For 11 crystals of two elements I computed net spin moment per atom and Fermi velocity at the rSCAN level in VASP. The table gives the values. All structures used here had first been relaxed with PBE.

| crystal | net moment per atom (μB) | mean Fermi velocity (×10⁵ m/s) |
|---|---|---|
| Co3Pd (R-3m) | 1.51 | 3.313 |
| FePd3 (Cu3Au type) | 1.11 | 3.495 |
| Co3Rh (P-6m2) | 1.55 | 3.671 |
| Co3Rh (Cmmm) | 1.67 | 3.768 |
| MnPd3 (Cu3Au type) | 1.24 | 4.064 |
| TaMn (Cmmm) | 0.87 | 4.222 |
| MnW (Cmmm) | 1.01 | 4.515 |
| NbMn (Cmmm) | 1.12 | 4.525 |
| MnPt3 (Cu3Au type) | 1.18 | 4.696 |
| CoAg3 (P-6m2) | 0.48 | 6.400 |
| MnZn3 (Cu3Au type) | 0.81 | 6.714 |

- Crystals with a larger net spin moment per atom mostly have a lower Fermi velocity.
- This does not hold for MnPd3 and FePd3. Although MnPd3 has the larger net spin moment per atom (1.24 μB against 1.11 μB), its Fermi velocity of 4.064 ×10⁵ m/s is higher than that of FePd3, 3.495 ×10⁵ m/s.
- The largest net spin moment per atom in the table belongs to Co3Rh (Cmmm) (1.67 μB), the smallest to CoAg3 (0.48 μB).